**Computed distance to the site's neighbours, change in volume per atom, maximum gap near the Fermi level and maximum atomic spin moment for tellurium-doped crystals**

I calculated the distance to the site's neighbours, change in volume per atom, maximum gap near the Fermi level and maximum atomic spin moment of 12 tellurium-doped crystals with PBEsol, running GPAW, and set out the values in the table below.

```
crystal     crystal structure                                                               defect  mean distance to neighbours (Å)  change in volume (%)  max. gap near the Fermi level (eV)  max. spin moment of an atom (μB)
KNaI2                    R-3m                                           Te-doped, cell of 28 atoms                             3.38                 0.100                               2.723                             0.325
CsBr                CsCl type                                           Te-doped, cell of 32 atoms                             3.77                 1.444                               3.282                             0.331
NaI                 rock salt                                           Te-doped, cell of 32 atoms                             3.20                -0.031                               2.948                             0.303
Cs2BrCl                P4/mmm  Te-doped, +1.2% biaxial strain in the (001) plane, cell of 32 atoms                             3.95                 1.241                               3.311                             0.331
MnSe                     R-3m                                           Te-doped, cell of 28 atoms                             2.80                 1.304                               0.269                             3.974
Li7VAs4                  C2/c                                           Te-doped, cell of 24 atoms                             2.74                 3.202                               0.693                             0.962
LiAgCl2                   R3m                                           Te-doped, cell of 28 atoms                             2.74                 1.940                               1.866                             0.278
NaCa2TlI6                Amm2                                           Te-doped, cell of 30 atoms                             3.17                -0.436                               2.642                             0.295
Cs2LiInCl4               P4mm                                           Te-doped, cell of 32 atoms                             2.79                 1.348                               2.276                             0.347
SrClF                  P4/nmm                                           Te-doped, cell of 24 atoms                             3.40                 4.503                               3.874                             0.324
CsCl                rock salt                                           Te-doped, cell of 32 atoms                             3.64                 2.333                               3.272                             0.344
SrLi4Se2I2             P4/mmm                                           Te-doped, cell of 36 atoms                             3.29                -0.204                               2.016                             0.254
```

I find Te-doped MnSe and Te-doped Cs2LiInCl4 almost equal in distance to the site's neighbours (2.80 Å and 2.79 Å), yet far apart in maximum gap near the Fermi level (0.269 eV and 2.276 eV). I find that distance to the site's neighbours and maximum gap near the Fermi level tend to rise together: where the distance to the site's neighbours is larger, the maximum gap near the Fermi level is usually larger as well. Consider Te-doped CsBr and Te-doped SrClF. The distance to the site's neighbours is 3.77 Å for Te-doped CsBr and 3.40 Å for Te-doped SrClF, so Te-doped CsBr has the larger distance to the site's neighbours. Its maximum gap near the Fermi level, however, is smaller: 3.282 eV, as against 3.874 eV. The mean distance to the site's neighbours is 2.89 Å for the 4 crystals that contain lithium and 3.41 Å for all the others.